We calculate the density and volume per atom of 17 crystals that contain selenium. We use r2SCAN+rVV10 and run the calculations in VASP 6.6.1. The table below shows the results. We list the mean atomic mass for comparison. It comes from the formula, not from the calculations.

| crystal | structure | mean atomic mass (u) | density (g/cm³) | volume per atom (Å³) |
|---|---|---|---|---|
| In3Se | Cu3Au type | 106 | 6.7 | 26.2 |
| ZrSe2 | CdI2 type | 83 | 5.4 | 25.7 |
| WSe2 | P-6m2 | 114 | 8.4 | 22.6 |
| NbBSe4 | F-43m | 70 | 6.1 | 19.1 |
| PtSe2 | fluorite | 118 | 9.6 | 20.3 |
| PbSe | zinc blende | 143 | 6.0 | 39.5 |
| WSe2 | CdI2 type | 114 | 9.1 | 20.8 |
| SnSe2 | P6_3/mmc | 92 | 6.2 | 24.7 |
| SbAsSe4 | I4 | 85 | 5.6 | 25.4 |
| CdSe2 | rutile | 90 | 5.6 | 26.9 |
| WSe2 | P6_3/mmc | 114 | 9.1 | 20.8 |
| Ga3Se | Cu3Au type | 72 | 5.9 | 20.3 |
| CdSe | zinc blende | 96 | 5.6 | 28.6 |
| PtTeSe3 | cubic perovskite | 112 | 7.8 | 23.8 |
| CdSe | rock salt | 96 | 7.0 | 22.8 |
| Be2TeSe4 | I4/mmm | 66 | 4.7 | 23.5 |
| PbSe2 | fluorite | 122 | 7.0 | 29.0 |

The density and the mean atomic mass tend to rise together. A higher density usually goes with a higher mean atomic mass. An exception is PtTeSe3 against PbSe. Its density is higher (7.8 g/cm³ against 6.0 g/cm³), yet its mean atomic mass is lower (112 u against 143 u). Each atom of PbSe occupies more space than one of PtTeSe3, at 39.5 Å³ against 23.8 Å³. This explains the lower density of PbSe, even though its atoms are heavier.